Each row of the table is one of 13 films with (100) faces, and the columns give the work function, mean nearest-neighbour distance and surface energy. These numbers were not measured but calculated, with r2SCAN in the unnamed plane-wave code.

\begin{tabular}{lrrrrr}
\hline
crystal & crystal structure & film & work function (eV) & mean nearest-neighbour distance (Å) & surface energy (J/m²) \\
\hline
RuB2(100) & Pmmn & 10.0 Å & 5.00 & 1.898 & 2.719 \\
AlCu(100) & C2/m & 7.6 Å & 4.60 & 2.541 & 1.414 \\
TiVCo2Si2(100) & Pmn2\_1 & 7.2 Å & 4.59 & 2.279 & 2.989 \\
TiNiGe2(100) & Pmn2\_1 & 3.9 Å & 4.59 & 2.437 & 1.100 \\
RuWN(100) & P4/nmm & 7.0 Å & 4.58 & 2.179 & 2.807 \\
TiGe2(100) & Fddd & 11.2 Å & 4.19 & 2.536 & 1.516 \\
In2Ag(100) & I4/mcm & 6.8 Å & 4.15 & 2.892 & 0.584 \\
ThPd2Si2(100) & I4/mmm & 8.4 Å & 4.15 & 2.547 & 1.753 \\
TiMo6(100) & C2/m & 8.9 Å & 4.03 & 2.562 & 3.172 \\
Nb2Ni(100) & I4/mcm & 9.2 Å & 3.59 & 2.533 & 2.661 \\
Y2AlSi2(100) & Immm & 10.2 Å & 3.57 & 2.673 & 1.494 \\
SrCaSb(100) & I4/mmm & 12.1 Å & 2.87 & 3.284 & 0.736 \\
Ba2Sr2P2O(100) & I4/mmm & 7.2 Å & 2.52 & 2.763 & 0.911 \\
\hline
\end{tabular}

The work function spans a range from 2.52 eV for Ba2Sr2P2O(100) up to 5.00 eV for RuB2(100). These are the smallest and largest values in the table. Comparing any two crystals in the table, the one with the larger mean nearest-neighbour distance will usually have the smaller work function. This is a general pattern rather than a rule without exceptions. AlCu(100) does not follow this pattern. Its mean nearest-neighbour distance of 2.541 Å is larger than the 2.179 Å of RuWN(100), yet its work function, 4.60 eV, is larger than that of RuWN(100) (4.58 eV). AlCu(100) and Nb2Ni(100) have nearly the same mean nearest-neighbour distance, 2.541 Å and 2.533 Å, but their work function differs clearly: 4.60 eV against 3.59 eV.